Below you'll find mean nearest-neighbour distance and surface energy for 7 films that contain silicon. These are calculated values. I used GPAW with PBEsol.

| crystal | crystal structure | film | mean nearest-neighbour distance (Å) | surface energy (J/m²) |
|---|---|---|---|---|
| Ta3SiGe5(001) | C2 | 6.7 Å | 2.6483 | 2.0 |
| TiNbSi2(010) | Cmmm | 4.5 Å | 2.5697 | 1.4 |
| HfMoSi(001) | Pnma | 8.1 Å | 2.5644 | 2.7 |
| TiSiGe(001) | P2/c | 6.3 Å | 2.4619 | 1.9 |
| HfCo2Si2(100) | I4/mmm | 3.7 Å | 2.3112 | 2.6 |
| NiPdSi2(001) | P2_1/m | 11.7 Å | 2.3096 | 1.9 |
| SiGeO4(001) | P2_1 | 7.0 Å | 1.6425 | 1.6 |

Of all these crystals, HfMoSi(001) has the highest surface energy and TiNbSi2(010) the lowest. The values are 2.7 J/m² and 1.4 J/m². I looked for a relation between surface energy and mean nearest-neighbour distance. In this table there isn't a clear one.